### Density, elastic constant C13 and transverse speed of sound of crystals of space group P31m

The table below collects the density, elastic constant C13 and transverse speed of sound for 18 crystals of space group P31m, computed with MACE-MPA-0 in MACE 0.3.16.

```
crystal        density (g/cm³)  C13 (GPa)  transverse speed of sound (km/s)
Nb5SiC6                   6.11        138                              3.28
HfV2Si3C6                 5.21        136                              3.92
Al5GaN6                   3.68         84                              5.42
Ti5SiC6                   3.98         83                              4.56
MgZn2Cd3O6                5.59         79                              2.23
Al3Ga2InN6                4.91         78                              4.46
Mg3Si2GeN6                3.43         71                              3.62
GeSn6C5                   6.46         70                              2.58
Sc2AlGa3P5N               3.32         61                              2.11
Al6As3P2N                 3.25         57                              3.22
Al2Ga3InAs3N3             5.21         52                              2.61
Al3Ga2InP6                3.31         46                              3.55
Ga3B2SbAs3N3              5.57         42                              2.34
Al3Ga2InAs6               4.43         35                              2.60
Mg3Si2GeSb6               4.00         30                              1.26
Zn6Te5Se                  5.34         26                              2.00
Zn6Te5S                   5.24         26                              2.02
Li4CS6O                   2.05         14                              3.21
```

If we look down the transverse speed of sound column, Al5GaN6 has the highest transverse speed of sound, 5.42 km/s, while Mg3Si2GeSb6 has the lowest transverse speed of sound, 1.26 km/s. As a rough rule in this table, a higher transverse speed of sound goes along with a higher elastic constant C13, with some exceptions. One exception is Al3Ga2InP6 against MgZn2Cd3O6: Al3Ga2InP6 has the higher transverse speed of sound (3.55 km/s against 2.23 km/s), yet its elastic constant C13 is lower, 46 GPa against 79 GPa.